### Results for crystals that contain barium: minimum direct gaps

We calculate the minimum direct gaps of 11 crystals that contain barium with PBEsol in GPAW, and the table below gives the results. The mean atomic mass does not come from the calculations: it follows from the formula.

| crystal | mean atomic mass (u) | minimum direct gap (eV) |
|---|---|---|
| BaSrO4 (I422) | 48.16 | 2.49 |
| Ba2YTaO6 (Fm-3m) | 64.05 | 3.37 |
| BaGeCO (P3m1) | 59.49 | 1.10 |
| BaSrCa2Sn2 (Pmn2_1) | 90.42 | 0.29 |
| BaTiAl2O6 (P4/mmm) | 33.52 | 0.90 |
| BaCaS2 (R-3m) | 60.38 | 2.33 |
| Ba2SO (R-3m) | 80.68 | 1.95 |
| Ba2TaAsO6 (Fm-3m) | 62.65 | 2.23 |
| BaBeTe2 (R-3m) | 100.39 | 0.93 |
| BaCaTi2O6 (Pmm2) | 36.91 | 2.31 |
| BaMgAsF (P4/nmm) | 63.89 | 1.48 |

We find no clear link between minimum direct gap and mean atomic mass here. We split the table into the 7 crystals that contain oxygen and the others. The mean minimum direct gap is 2.05 eV for the first group and 1.26 eV for the second. BaSrCa2Sn2 gives the smallest minimum direct gap we find in this table, 0.29 eV, while Ba2YTaO6 gives the largest minimum direct gap, 3.37 eV.